### Degree of spin polarisation near the Fermi level, mean nearest-neighbour distance and maximum atomic spin moment of crystals that contain palladium

Below are calculated degree of spin polarisation near the Fermi level, mean nearest-neighbour distance and maximum atomic spin moment for 11 crystals that contain palladium. Method: PBE, program: VASP.

| crystal | structure | degree of spin polarisation (%) | mean nearest-neighbour distance (Å) | max. spin moment of an atom (μB) |
|---|---|---|---|---|
| CoCuAu2Pd2 | Pm | 58.4 | 2.627 | 1.967 |
| Mn2Ni3Pd3 | P-4m2 | 33.4 | 2.616 | 3.748 |
| CoPdRu2 | P4/mmm | 5.4 | 2.587 | 1.074 |
| Fe2Co3Pd3 | P-4m2 | 61.0 | 2.583 | 3.058 |
| Ni3Pd | I4/mmm | 79.3 | 2.575 | 0.721 |
| Fe2CoPd | R3m | 65.4 | 2.506 | 2.823 |
| Ni3Pd | R-3m | 76.7 | 2.501 | 0.731 |
| Co3Ni2Pd | P-3m1 | 71.2 | 2.486 | 1.738 |
| Ni7Pd | Pmmm | 80.0 | 2.472 | 0.680 |
| Ni2Pd | P6_3/mmc | 77.7 | 2.453 | 0.792 |
| CoNiPd2O4 | C2/m | 41.3 | 1.941 | 0.707 |

The mean nearest-neighbour distance runs from 1.941 Å for CoNiPd2O4 up to 2.627 Å for CoCuAu2Pd2. There is a rough trend. A larger maximum atomic spin moment usually comes with a larger mean nearest-neighbour distance. Fe2CoPd and CoPdRu2 go against this. Fe2CoPd has the larger maximum atomic spin moment of the two (2.823 μB against 1.074 μB), yet its mean nearest-neighbour distance is smaller: 2.506 Å against 2.587 Å. Ni3Pd (I4/mmm) and CoNiPd2O4 are close in maximum atomic spin moment, 0.721 μB against 0.707 μB. In mean nearest-neighbour distance they sit well apart, 2.575 Å against 1.941 Å.